## Computed volume per atom and density for a set of crystals that contain titanium

The table below gives the volume per atom and density of 6 crystals that contain titanium, as calculated with vdW-DF2 in VASP.

<table>
<tr><th>crystal</th><th>structure</th><th>volume per atom (Å³)</th><th>density (g/cm³)</th></tr>
<tr><td>NaTi2O4</td><td>Imm2</td><td>12.75</td><td>3.40</td></tr>
<tr><td>NaTi2O4</td><td>Pnma</td><td>11.13</td><td>3.90</td></tr>
<tr><td>TiVO3</td><td>R3c</td><td>10.86</td><td>4.49</td></tr>
<tr><td>Ti2CoW</td><td>P4/mmm</td><td>15.47</td><td>9.08</td></tr>
<tr><td>NaTi2O4</td><td>spinel</td><td>12.22</td><td>3.55</td></tr>
<tr><td>TiSiC2</td><td>P-4m2</td><td>12.37</td><td>3.36</td></tr>
</table>

- The volume per atom ranges from 10.86 Å³ for TiVO3 to 15.47 Å³ for Ti2CoW.
- Comparison of the volume per atom with the density reveals no consistent tendency in either direction.
- The relation used here is that density equals mean atomic mass divided by volume per atom. Expressing the mass in u and the volume in Å³, one multiplies the result by 1.6605 to convert it to g/cm³.